## Electron affinity, ionisation energy and band gap of films with (110) faces

For 11 films with (110) faces, the electron affinity, ionisation energy and band gap given here were computed with r2SCAN, using the unnamed plane-wave code. Atomic positions and cells were taken from a prior relaxation with PBE.

| crystal | crystal structure | film | electron affinity (eV) | ionisation energy (eV) | band gap (eV) |
|---|---|---|---|---|---|
| NaLaO2(110) | – | 8 Å, La at the surface | 1.3 | 3.5 | 2.18 |
| Sn4PbTe4Se(110) | I4mm | 9.6 Å | 3.8 | 4.5 | 0.65 |
| Na5La3Lu2O10(110) | – | 8 Å, Lu at the surface | 1.9 | 4.5 | 2.52 |
| TiTaO4(110) | I4_1md | 9.5 Å | 4.3 | 4.6 | 0.29 |
| GeSn(110) | zinc blende | 6.6 Å, H-capped | 3.7 | 4.8 | 1.10 |
| Pb6Te2SeS3(110) | P2/m | 11.5 Å | 4.1 | 4.8 | 0.74 |
| InAs(110) | zinc blende | 15.3 Å | 4.4 | 5.1 | 0.67 |
| Si2GeC(110) | Pmc2_1 | 15.1 Å | 4.3 | 5.1 | 0.79 |
| Ba2ZnMoO6(110) | Fm-3m | 11.6 Å | 3.5 | 5.7 | 2.21 |
| Cu2P2O7(110) | C2/m | 5.2 Å | 6.4 | 7.4 | 0.97 |
| GeO2(110) | rutile | 15.9 Å | 6.5 | 8.2 | 1.72 |

At 6.5 eV, the electron affinity of GeO2(110) is the largest listed, whereas that of NaLaO2(110), at 1.3 eV, is the smallest. Crystals with a higher ionisation energy tend to have a larger electron affinity as well, though the trend is not strict. Not every pair follows it, however. For Ba2ZnMoO6(110) the ionisation energy is 5.7 eV and for TiTaO4(110) it is 4.6 eV, so Ba2ZnMoO6(110) has the higher ionisation energy, but its electron affinity of 3.5 eV is smaller than the 4.3 eV found for TiTaO4(110).